Lattice parameter a and density of crystals of space group P6/mmm that contain tin

The lattice parameter a and density in this table come from MACE-MPA-0 calculations in MACE and cover 8 crystals of space group P6/mmm that contain tin. I took the mean atomic mass straight from the formula, not from the calculations.

<table>
<tr><th>crystal</th><th>a (Å)</th><th>density (g/cm³)</th><th>mean atomic mass (u)</th></tr>
<tr><td>LaGdRu6Sn4</td><td>5.72</td><td>9.6</td><td>114.78</td></tr>
<tr><td>LuMn6Sn6</td><td>5.51</td><td>8.5</td><td>93.60</td></tr>
<tr><td>FeNiSn2</td><td>5.29</td><td>8.3</td><td>87.99</td></tr>
<tr><td>LaYRu6Sn4</td><td>5.70</td><td>9.2</td><td>109.09</td></tr>
<tr><td>Si2Sn</td><td>4.17</td><td>4.7</td><td>58.29</td></tr>
<tr><td>YMn6Sn6</td><td>5.55</td><td>7.8</td><td>86.98</td></tr>
<tr><td>CoSn</td><td>5.24</td><td>8.7</td><td>88.82</td></tr>
<tr><td>LaFe3Sn2</td><td>5.59</td><td>7.8</td><td>90.64</td></tr>
</table>

Where the mean atomic mass is higher, the lattice parameter a is usually larger too. One exception is CoSn: its mean atomic mass is higher than that of YMn6Sn6 (88.82 u against 86.98 u), yet its lattice parameter a is smaller (5.24 Å against 5.55 Å). For the crystals that contain lanthanum, 3 in all, the lattice parameter a averages 5.67 Å. For the remaining ones it averages 5.15 Å. Lattice parameter a ranges from 4.17 Å for Si2Sn up to 5.72 Å for LaGdRu6Sn4.